**Calculated maximum atomic spin moment and band gap of crystals that contain fluorine**

The following table reports calculated maximum atomic spin moment and band gap for 11 crystals that contain fluorine. The calculations were made with r2SCAN+rVV10, and VASP was used throughout. All structures used here were first relaxed with r2SCAN.

| crystal | max. spin moment of an atom (μB) | band gap (eV) |
|---|---|---|
| KMnCO3F (P-6m2) | 4.62 | 2.84 |
| Mg3CoF8 (C2/m) | 2.77 | 1.94 |
| Mg2ZnCoF8 (P-1) | 2.77 | 1.94 |
| MgZn2CoF8 (P-1) | 2.77 | 1.94 |
| Zn3CoF8 (C2/m) | 2.77 | 1.95 |
| CoF2 (P4_2/mnm) | 2.74 | 1.73 |
| KCoF3 (P4/mmm) | 2.73 | 0.00 |
| KNiF3 (cubic perovskite) | 1.80 | 2.39 |
| K2MgNiF6 (P4/mmm) | 1.78 | 2.81 |
| NiF2 (P4_2/mnm) | 1.74 | 2.98 |
| TiF2 (fluorite) | 1.72 | 1.12 |

The values of maximum atomic spin moment lie between 1.72 μB, found for TiF2, and 4.62 μB, found for KMnCO3F. The values of the band gap and those of the maximum atomic spin moment vary independently of one another, as far as this table shows.